## Crystals that contain gallium, calculated band gaps

Calculated band gaps of 10 crystals that contain gallium (HSE06, the unnamed code). The structures used here were relaxed with PBE+D3(BJ) in advance. The mean atomic mass requires no calculation, only the formula.

```
crystal            band gap (eV)  mean atomic mass (u)
GaS (P6_3/mmc)               2.3                 50.89
Ga3InS4 (P3m1)               2.1                 56.53
Ga8Se7S (Cm)                 1.7                 71.42
GaTlS2 (P-6m2)               1.0                 84.56
GaHgS2 (P-6m2)               0.5                 83.61
GaAuS2 (P3m1)                0.0                 82.70
GaBiTe4 (P2/m)               0.0                131.52
GaAuS2 (P-6m2)               0.0                 82.70
GaSbTe2Se (R3m)              0.0                105.13
Ga2Ag2Se3S (P3m1)            0.0                 78.02
```

In most cases a crystal with a larger band gap has a lower mean atomic mass. The trend does not hold for GaTlS2 and Ga2Ag2Se3S. GaTlS2 has the larger band gap, 1.0 eV against 0.0 eV, but its mean atomic mass is higher, 84.56 u against 78.02 u.